A table of bulk modulus, formation energy, mean nearest-neighbour distance and elastic constant C44 for crystals of space group R3m

Using MACE at the MACE-MPA-0 level, the bulk modulus, formation energy, mean nearest-neighbour distance and elastic constant C44 were worked out for 7 crystals of space group R3m, as the table shows.

<table>
<tr><th>crystal</th><th>bulk modulus (GPa)</th><th>formation energy (eV/atom)</th><th>mean nearest-neighbour distance (Å)</th><th>C44 (GPa)</th></tr>
<tr><td>Lu4CoNiPt2Sb4</td><td>108</td><td>-0.9790</td><td>2.720</td><td>53.9</td></tr>
<tr><td>AlGa7P6N2</td><td>89</td><td>-0.3619</td><td>2.222</td><td>39.5</td></tr>
<tr><td>AlGa4P5</td><td>83</td><td>-0.4706</td><td>2.381</td><td>37.0</td></tr>
<tr><td>Ga5As4P</td><td>69</td><td>-0.3622</td><td>2.452</td><td>32.2</td></tr>
<tr><td>SnPb4Te2Se3</td><td>41</td><td>-0.4796</td><td>3.143</td><td>31.2</td></tr>
<tr><td>Al2In3Sb4P</td><td>47</td><td>-0.1464</td><td>2.658</td><td>17.7</td></tr>
<tr><td>InB4Sb4As</td><td>54</td><td>0.3182</td><td>2.305</td><td>4.2</td></tr>
</table>

The bulk modulus and the elastic constant C44 tended to go up together in this table. One exception was InB4Sb4As compared with SnPb4Te2Se3. Its bulk modulus was higher, at 54 GPa versus 41 GPa, but its elastic constant C44, at 4.2 GPa, was lower than the 31.2 GPa of SnPb4Te2Se3.